## Values of formation energy and maximum atomic spin moment in a set of crystals of four elements

We calculated the formation energy and maximum atomic spin moment of 10 crystals of four elements with PBEsol, using VASP 6.6.1, and list them in the following table.

<table>
<tr><th>crystal</th><th>structure</th><th>formation energy (eV/atom)</th><th>max. spin moment of an atom (μB)</th></tr>
<tr><td>Hf2CoPt3Si4</td><td>P-4m2</td><td>-0.7976</td><td>0.40</td></tr>
<tr><td>Mn3Ni2PtSb3</td><td>P3m1</td><td>-0.2079</td><td>3.70</td></tr>
<tr><td>Co3Pt2Si3Ge2</td><td>P3m1</td><td>-0.0104</td><td>1.11</td></tr>
<tr><td>KMnRuAs2</td><td>I-4m2</td><td>-0.3473</td><td>2.59</td></tr>
<tr><td>Mn3In2Re3C2</td><td>P4mm</td><td>0.2282</td><td>2.23</td></tr>
<tr><td>Rb2CuBr2Cl2</td><td>Cmce</td><td>-1.3406</td><td>0.47</td></tr>
<tr><td>KVAg2F6</td><td>Fm-3m</td><td>-1.9278</td><td>1.39</td></tr>
<tr><td>CoCuPtRu</td><td>P4mm</td><td>0.0717</td><td>0.43</td></tr>
<tr><td>FeSnPb2O6</td><td>P4/mmm</td><td>-1.3123</td><td>2.77</td></tr>
<tr><td>MnBe3AgAu3</td><td>R3</td><td>-0.0217</td><td>3.70</td></tr>
</table>

Within these crystals, the maximum atomic spin moment gives little guide to the formation energy.